Calculated values of volume per atom and formation energy for a set of crystals of space group Fd-3m

We ran r2SCAN calculations in the unnamed plane-wave code for 18 crystals of space group Fd-3m, and the table shows the resulting volume per atom and formation energy.

| crystal | volume per atom (Å³) | formation energy (eV/atom) |
|---|---|---|
| In2Si2O7 | 9.5 | -2.4010 |
| Sr2NF | 18.8 | -2.0746 |
| In3O4 | 14.2 | -1.6465 |
| CsTe2O6 | 15.8 | -1.2821 |
| KTe2O6 | 15.5 | -1.2354 |
| Ti2C | 13.3 | -0.7958 |
| CsSe2O6 | 13.1 | -0.7262 |
| CsS2O6 | 11.0 | -0.6685 |
| Ta2C | 13.9 | -0.5431 |
| CoNiSi4 | 12.6 | -0.4276 |
| SnSe2 | 27.2 | -0.4203 |
| FeCoSi4 | 12.6 | -0.2433 |
| Si3P4 | 17.1 | -0.0069 |
| NiPd | 13.0 | 0.0633 |
| InCd | 24.6 | 0.0831 |
| RuW | 14.8 | 0.1681 |
| Ge3Sb4 | 28.5 | 0.3547 |
| Ni3N4 | 8.8 | 0.5361 |

Knowing the volume per atom of a crystal here tells you little about its formation energy. The mean formation energy is -1.3266 eV/atom for the 6 crystals that contain oxygen and -0.2755 eV/atom for all the others. Along CsS2O6 -0.6685 eV/atom, CsSe2O6 -0.7262 eV/atom, CsTe2O6 -1.2821 eV/atom, where one element descends its group, the formation energy drops steadily from one member to the next. If you sort by formation energy, Ni3N4 comes out on top with 0.5361 eV/atom, while In2Si2O7 sits at the bottom with -2.4010 eV/atom.